For 14 crystals of space group P-3m1 that contain selenium, the mean nearest-neighbour distance, minimum direct gap and density listed in the table are results of calculations carried out with VASP at the r2SCAN+D3(BJ) level. The mean atomic mass requires no calculation, since it is fixed by the formula of each crystal.

```json
[
  {"crystal": "BeSe", "mean nearest-neighbour distance (Å)": 2.2212, "minimum direct gap (eV)": 4.8, "density (g/cm³)": 4.000, "mean atomic mass (u)": 43.99},
  {"crystal": "BSe", "mean nearest-neighbour distance (Å)": 1.8852, "minimum direct gap (eV)": 3.2, "density (g/cm³)": 4.596, "mean atomic mass (u)": 44.89},
  {"crystal": "La2SeO2", "mean nearest-neighbour distance (Å)": 2.5448, "minimum direct gap (eV)": 2.9, "density (g/cm³)": 6.295, "mean atomic mass (u)": 77.76},
  {"crystal": "Al2SeS", "mean nearest-neighbour distance (Å)": 2.3726, "minimum direct gap (eV)": 2.7, "density (g/cm³)": 2.951, "mean atomic mass (u)": 41.25},
  {"crystal": "Lu2SeO2", "mean nearest-neighbour distance (Å)": 2.3402, "minimum direct gap (eV)": 2.6, "density (g/cm³)": 9.737, "mean atomic mass (u)": 92.18},
  {"crystal": "Mg2Al2Se5", "mean nearest-neighbour distance (Å)": 2.4510, "minimum direct gap (eV)": 1.9, "density (g/cm³)": 4.004, "mean atomic mass (u)": 55.27},
  {"crystal": "ZrHf4Se10", "mean nearest-neighbour distance (Å)": 2.6676, "minimum direct gap (eV)": 1.4, "density (g/cm³)": 7.015, "mean atomic mass (u)": 106.33},
  {"crystal": "In2Se2S", "mean nearest-neighbour distance (Å)": 2.6725, "minimum direct gap (eV)": 1.1, "density (g/cm³)": 5.610, "mean atomic mass (u)": 83.93},
  {"crystal": "Ga2TeSe", "mean nearest-neighbour distance (Å)": 2.4967, "minimum direct gap (eV)": 0.9, "density (g/cm³)": 5.234, "mean atomic mass (u)": 86.50},
  {"crystal": "PtSeS", "mean nearest-neighbour distance (Å)": 2.4391, "minimum direct gap (eV)": 0.8, "density (g/cm³)": 8.531, "mean atomic mass (u)": 102.04},
  {"crystal": "GeSnSe4", "mean nearest-neighbour distance (Å)": 2.6376, "minimum direct gap (eV)": 0.7, "density (g/cm³)": 5.716, "mean atomic mass (u)": 84.54},
  {"crystal": "ZrSn3Se8", "mean nearest-neighbour distance (Å)": 2.7071, "minimum direct gap (eV)": 0.5, "density (g/cm³)": 5.696, "mean atomic mass (u)": 89.93},
  {"crystal": "GaInTeSe", "mean nearest-neighbour distance (Å)": 2.6225, "minimum direct gap (eV)": 0.4, "density (g/cm³)": 5.437, "mean atomic mass (u)": 97.78},
  {"crystal": "Sb2Se3", "mean nearest-neighbour distance (Å)": 2.8256, "minimum direct gap (eV)": 0.3, "density (g/cm³)": 5.800, "mean atomic mass (u)": 96.09}
]
```

Taken together, the entries show the mean atomic mass growing with the density in most cases, so that a higher density mostly goes with a higher mean atomic mass. One departure from the trend concerns La2SeO2 and GaInTeSe. Although the density of La2SeO2 is higher, at 6.295 g/cm³ compared with 5.437 g/cm³, its mean atomic mass is lower, 77.76 u against 97.78 u. The atoms of GaInTeSe are heavier on average than those of La2SeO2, yet GaInTeSe is the less dense crystal. The explanation lies in the volume per atom, which is 29.87 Å³ for GaInTeSe and only 20.51 Å³ for La2SeO2. Al2SeS has the lowest density in the table, 2.951 g/cm³, whereas that of Lu2SeO2, 9.737 g/cm³, is the highest.